## A table of surface energy and mean nearest-neighbour distance for films that contain silicon

In this example we consider 13 films that contain silicon. For each of them the surface energy and mean nearest-neighbour distance were calculated at the MACE-MPA-0 level using MACE 0.3.16, and the results are collected in the following table.

\begin{tabular}{lrrrr}
\hline
crystal & crystal structure & film & surface energy (J/m²) & mean nearest-neighbour distance (Å) \\
\hline
ThGaSi(100) & I-4m2 & 4.2 Å & 1.2 & 2.6375 \\
CaAl2Si2(11-20) & P-3m1 & 8.3 Å & 0.9 & 2.5911 \\
PdPtSi2(010) & Pmn2\_1 & 5.5 Å & 1.5 & 2.4240 \\
TiCoSi(10-10) & P-62m & 10.3 Å & 2.7 & 2.4075 \\
CoPtSi4(11-20) & R-3m & 5.8 Å & 1.3 & 2.3283 \\
CoNi2Si6(100) & Immm & 5.6 Å & 1.4 & 2.3096 \\
CoSi2(110) & fluorite & 3.8 Å & 1.6 & 2.2920 \\
NiSi(001) & Pnma & 13.7 Å & 1.9 & 2.2855 \\
AlCo2Si2(11-20) & P-3m1 & 5.8 Å & 1.6 & 2.2846 \\
SnGeSiC(11-20) & P3m1 & 3.7 Å & 0.8 & 2.0107 \\
Si3C(11-20) & P3m1 & 3.4 Å & 0.8 & 1.9102 \\
Si3GeC2(11-20) & P3m1 & 4.9 Å & 0.9 & 1.9058 \\
Si2GeN4(010) & P2\_1/m & 6.0 Å & 2.2 & 1.6919 \\
\hline
\end{tabular}

- Among these crystals, the mean nearest-neighbour distance is largest for ThGaSi(100) and smallest for Si2GeN4(010), with values of 2.6375 Å and 1.6919 Å respectively.
- If we compare mean nearest-neighbour distance and surface energy, no consistent pattern emerges in this set.
- Compare PdPtSi2(010) with TiCoSi(10-10). With a mean nearest-neighbour distance of 2.4240 Å and 2.4075 Å respectively, they are very close in this respect, whereas the surface energy is 1.5 J/m² for PdPtSi2(010) and 2.7 J/m² for TiCoSi(10-10).